Results for crystals of space group P6/mmm that contain boron: mean nearest-neighbour distance and transverse speed of sound

The following table summarises the mean nearest-neighbour distance and transverse speed of sound obtained so far for 13 crystals of space group P6/mmm that contain boron. Every value comes from a calculation with PET-OMat-S, run in UPET 0.3.1.

\begin{tabular}{lrr}
\hline
crystal & mean nearest-neighbour distance (Å) & transverse speed of sound (km/s) \\
\hline
FeB2 & 1.91 & 4.15 \\
TiB2 & 1.96 & 7.42 \\
ZrTi3B8 & 1.97 & 6.88 \\
MoB2 & 1.97 & 4.58 \\
TaB2 & 2.01 & 4.06 \\
ZrB2 & 2.07 & 6.07 \\
YB2 & 2.17 & 5.40 \\
ScNi3B2 & 2.20 & 4.11 \\
ScFe3B2 & 2.20 & 3.52 \\
Ce2Pt3Ru3B4 & 2.29 & 2.63 \\
DyLuIr6B4 & 2.37 & 2.73 \\
YPd4B & 2.43 & 2.39 \\
YPt4B & 2.45 & 2.09 \\
\hline
\end{tabular}

Looking across the table, the mean nearest-neighbour distance and the transverse speed of sound mostly move in opposite directions, so that a larger mean nearest-neighbour distance usually comes with a lower transverse speed of sound. This tendency does not hold everywhere. ZrB2 has a larger mean nearest-neighbour distance than FeB2 (2.07 Å against 1.91 Å), yet its transverse speed of sound of 6.07 km/s is higher than the 4.15 km/s of FeB2. With a mean nearest-neighbour distance of 2.17 Å against 2.01 Å for TaB2, YB2 too has the larger mean nearest-neighbour distance of its pair, and yet its transverse speed of sound, at 5.40 km/s, is higher than the 4.06 km/s found for TaB2. The transverse speed of sound of TiB2 and of MoB2 differs clearly (7.42 km/s and 4.58 km/s) even though their mean nearest-neighbour distance is nearly identical (1.96 Å and 1.97 Å). Of all the entries, YPt4B shows the largest mean nearest-neighbour distance, namely 2.45 Å, and FeB2 the smallest, namely 1.91 Å.